All values in the table below are results of calculations with PBE in VASP 6.6.1. They give the density and minimum direct gap of 16 crystals that contain phosphorus.

| crystal | structure | density (g/cm³) | minimum direct gap (eV) |
|---|---|---|---|
| LuCuPF | R3m | 7.650 | 0.543 |
| Y2TaPO8 | Cm | 6.047 | 3.311 |
| SrCd2P2 | P-3m1 | 5.103 | 0.711 |
| B5SbAs2P2 | I-4m2 | 4.641 | 0.362 |
| Ga8AsP7 | F-43m | 4.163 | 1.330 |
| Li2PtP2O7 | Imma | 4.040 | 0.985 |
| AlGaIn2P4 | Pmm2 | 3.980 | 1.153 |
| ZnAl2P2I2 | C2 | 3.622 | 1.595 |
| Al3Ga2As2P3 | Imm2 | 3.511 | 1.628 |
| Al2Ga2AsP3 | Amm2 | 3.484 | 1.405 |
| Al3B2As3P2 | R3m | 3.463 | 0.625 |
| AlGa2P3 | Cm | 3.439 | 1.460 |
| Al2GaP2N | I-4m2 | 3.300 | 0.372 |
| Li6BiP | P-6m2 | 3.276 | 1.117 |
| Al7InP4N4 | Cm | 3.213 | 0.381 |
| Na4P3Br3 | Imm2 | 1.787 | 1.737 |

Of all crystals listed, Y2TaPO8 has the largest minimum direct gap (3.311 eV) and B5SbAs2P2 the smallest (0.362 eV). Within this table, the minimum direct gap and the density show no clear relation.